Density, elastic constant C33 and transverse speed of sound of crystals of space group P6_3mc that contain sulfur

The following table gives the density, elastic constant C33 and transverse speed of sound for 8 crystals of space group P6_3mc that contain sulfur. Every entry is the result of a PET-OMAD-S calculation performed with UPET.

| crystal | density (g/cm³) | C33 (GPa) | transverse speed of sound (km/s) |
|---|---|---|---|
| ZnS | 4.2 | 143 | 2.854 |
| Li6ZnS4 | 2.3 | 77 | 2.394 |
| BeHgS2 | 6.0 | 178 | 2.238 |
| ZnHgS2 | 6.2 | 126 | 1.922 |
| CdS | 4.8 | 94 | 1.839 |
| MgHgS2 | 5.0 | 88 | 1.741 |
| CdHgS2 | 6.3 | 93 | 1.563 |
| HgS | 7.6 | 90 | 1.324 |

Looking down the table, I see that the crystals with a higher transverse speed of sound mostly show a lower density. Consider BeHgS2 and CdS. The transverse speed of sound is 2.238 km/s for BeHgS2 and 1.839 km/s for CdS, so BeHgS2 has the higher transverse speed of sound. Its density, however, is higher: 6.0 g/cm³, as against 4.8 g/cm³. Going down the group in the series ZnS 4.2 g/cm³, CdS 4.8 g/cm³, HgS 7.6 g/cm³, I find that the density increases at every step.